Computed density and mean nearest-neighbour distance of crystals of space group I4_1md

Calculations with CHGNet 0.3.0 in the chgnet package supplied the density and mean nearest-neighbour distance shown for the 10 crystals of space group I4_1md in this table. The mean atomic mass in the table is not a calculated result but follows directly from the chemical formula.

| crystal | density (g/cm³) | mean nearest-neighbour distance (Å) | mean atomic mass (u) |
|---|---|---|---|
| TaP | 11.02 | 2.5405 | 105.96 |
| HfTiO4 | 6.87 | 1.9885 | 48.39 |
| NbAs | 7.80 | 2.6375 | 83.91 |
| NbN | 8.02 | 2.2449 | 53.46 |
| VSnO4 | 5.61 | 1.9716 | 38.94 |
| TaCrO4 | 7.26 | 1.9818 | 49.49 |
| NbP | 6.36 | 2.5522 | 61.94 |
| IrWO4 | 10.53 | 2.0115 | 73.34 |
| TaAs | 12.04 | 2.6278 | 127.94 |
| VMnN | 6.41 | 1.9541 | 39.96 |

No crystal here exceeds NbAs in mean nearest-neighbour distance, and none falls below VMnN, whose value of 1.9541 Å compares with 2.6375 Å for NbAs. There is a broad tendency for the mean nearest-neighbour distance to follow the mean atomic mass, so that a higher mean atomic mass mostly comes with a larger mean nearest-neighbour distance. Among the crystals that break the pattern are TaP and NbAs, where a higher mean atomic mass for TaP (105.96 u against 83.91 u) goes with a smaller mean nearest-neighbour distance (2.5405 Å against 2.6375 Å). Replacing one element by the next one down its group raises the mean nearest-neighbour distance at every step: NbN 2.2449 Å, NbP 2.5522 Å, NbAs 2.6375 Å.